Calculations with PET-OMat-S in UPET were carried out for 19 point defects in crystals that contain oxygen, and the resulting outward shift of the neighbours and maximum shift of a host atom are collected in the table.

| crystal | crystal structure | defect | mean outward shift of neighbours (Å) | max. shift of a host atom (Å) |
|---|---|---|---|---|
| ZrHf2TiO8 | P-42m | Hf vacancy, cell of 23 atoms | 0.203 | 0.288 |
| ZrTi3O8 | Cm | Zr-on-Ti antisite (site 3 of 3), cell of 36 atoms | 0.092 | 0.132 |
| Mg2TaMoO6 | R3 | Mg vacancy (site 1 of 2), cell of 39 atoms | 0.166 | 0.214 |
| Mg2TiGeO6 | R3 | Ti vacancy, cell of 39 atoms | 0.230 | 0.322 |
| Co2SiO4 | spinel | Si-on-Co antisite, cell of 28 atoms | -0.247 | 0.368 |
| Sr3TaGa3Si2O14 | P321 | Ta-on-Ga antisite, cell of 46 atoms | 0.066 | 0.451 |
| Cd2GeSnO6 | R3 | Sn vacancy, cell of 39 atoms | 0.129 | 0.727 |
| Ba2ZrTiO6 | Fm-3m | Ti-on-Zr antisite, cell of 40 atoms | -0.072 | 0.166 |
| Al2SiO5 | P-1 | Si vacancy (site 2 of 2), cell of 31 atoms | 0.207 | 0.279 |
| Bi2SO2 | P-3m1 | Bi vacancy, cell of 29 atoms | 0.314 | 0.388 |
| AlGaCu2O4 | P-3m1 | O vacancy (next to 3 Al and 1 Cu), cell of 31 atoms | -0.141 | 0.540 |
| SrTiO3 | cubic perovskite | Ti vacancy, cell of 39 atoms | 0.082 | 0.122 |
| ZnCdSnO4 | Imma | Sn-on-Zn antisite, cell of 28 atoms | 0.141 | 0.159 |
| ZnSiO3 | C2/m | Zn vacancy, cell of 29 atoms | 0.114 | 0.268 |
| Ga3InCu4O8 | P2/m | In-on-Ga antisite (site 2 of 3), cell of 32 atoms | 0.124 | 0.144 |
| MgZnO2 | P4/mmm | Zn vacancy, +3% biaxial strain in the (001) plane, cell of 31 atoms | 0.166 | 0.188 |
| LaAlO3 | R-3c | La vacancy, cell of 39 atoms | 0.091 | 0.192 |
| SrO | rock salt | Sr vacancy, cell of 31 atoms | 0.191 | 0.191 |
| NiN2O6 | Pa-3 | Ni vacancy, cell of 35 atoms | 0.127 | 0.134 |

The values of outward shift of the neighbours show no clear dependence on maximum shift of a host atom here. In terms of maximum shift of a host atom, the Sn vacancy in Cd2GeSnO6 comes out on top with 0.727 Å, and the Ti vacancy in SrTiO3 at the bottom with 0.122 Å.